The following table holds results for 9 crystals of the CsCl type, namely their maximum atomic spin moment and density of states near the Fermi level. These were computed with PBEsol+SOC in VASP 6.6.1. Before these calculations, the structures had been relaxed with a different method, PBEsol.

```
crystal	max. spin moment of an atom (μB)	DOS within 0.2 eV of the Fermi level (states/eV per atom)
CoNi	1.7	1.8
MnFe	1.6	1.1
MnAl	1.8	1.1
FeMo	1.8	1.0
MnCo	2.7	0.9
CoCu	1.4	0.9
FeCo	2.7	0.8
MnNi	3.4	0.8
MnRu	2.9	0.6
```

In this table, a larger maximum atomic spin moment mostly goes along with a lower density of states near the Fermi level. This does not hold for MnAl and CoCu. Although MnAl has the larger maximum atomic spin moment of the two (1.8 μB against 1.4 μB), its density of states near the Fermi level is higher, at 1.1 states/eV per atom against 0.9 states/eV per atom. The two ends of the maximum atomic spin moment column are MnNi, whose value of 3.4 μB is the largest, and CoCu, whose value of 1.4 μB is the smallest.